Results for crystals of space group P1: longitudinal speed of sound and density

The table below lists the longitudinal speed of sound and density of 16 crystals of space group P1, calculated with SevenNet-l3i5+D3(BJ) in SevenNet.

| crystal | longitudinal speed of sound (km/s) | density (g/cm³) |
|---|---|---|
| ZrHf3O8 | 5.75 | 8.999 |
| Hf3TiSe8 | 3.64 | 7.833 |
| Ta6NbSbN8O8 | 6.07 | 7.802 |
| HfTi3Se8 | 4.06 | 6.462 |
| BaSr3Sn4O8 | 3.67 | 5.818 |
| AlIn3P2O10 | 4.91 | 4.876 |
| Al5GaIn2Sb4As4 | 4.01 | 4.610 |
| Al5Ga2InSb4As4 | 4.15 | 4.544 |
| AlInPO5 | 5.21 | 4.433 |
| Al3InP2O10 | 6.89 | 4.155 |
| Mg4SiGe3N8 | 8.16 | 4.106 |
| ZrHf2Si3O12 | 3.78 | 4.013 |
| ZrSi3Sn2O12 | 4.14 | 3.791 |
| Mg4Si3GeN8 | 9.29 | 3.489 |
| Si2GeSnO8 | 3.71 | 3.171 |
| ZrNb2Si3O12 | 4.19 | 3.153 |

Within this set, the longitudinal speed of sound shows no evident dependence on the density.

Whether all of these crystals can actually be made is not addressed by calculations of this kind. Several exist only on paper.